Maximum gap near the Fermi level and defect formation energy of point defects in crystals that contain tin

Each row holds one of 8 point defects in crystals that contain tin, together with its maximum gap near the Fermi level and defect formation energy. The values come from r2SCAN calculations run in VASP.

```
crystal	crystal structure	defect	max. gap near the Fermi level (eV)	defect formation energy (eV)
TiPtSn	half-Heusler	Pt vacancy, cell of 23 atoms	0.585	3.87
Cu4SnP10	R3m	Cu vacancy (3-fold site), cell of 29 atoms	0.749	1.57
Si4SnC5	I-4	C-on-Si antisite, cell of 40 atoms	1.957	4.14
Si6GeSnO16	C2	O vacancy (site 4 of 8), cell of 23 atoms	5.169	3.71
BeSnAsP	Cc	As vacancy, cell of 31 atoms	0.564	2.10
SnTe	rock salt	Li interstitial, cell of 33 atoms	0.243	-0.25
Cd3Cu2Sn3O8	C2	Sn vacancy (site 1 of 2), cell of 31 atoms	0.515	0.86
PtSnSeS3	Ima2	S-on-Pt antisite, cell of 24 atoms	0.720	3.16
```

The highest defect formation energy in the table belongs to the C-on-Si antisite in Si4SnC5, at 4.14 eV, and the lowest to the Li interstitial in SnTe, at −0.25 eV. As a tendency, maximum gap near the Fermi level and defect formation energy rise together. Entries with a larger maximum gap near the Fermi level generally show a higher defect formation energy. Not every pair follows this. The Cu vacancy in Cu4SnP10 has a larger maximum gap near the Fermi level than the Pt vacancy in TiPtSn, 0.749 eV against 0.585 eV, yet its defect formation energy is lower: 1.57 eV against 3.87 eV.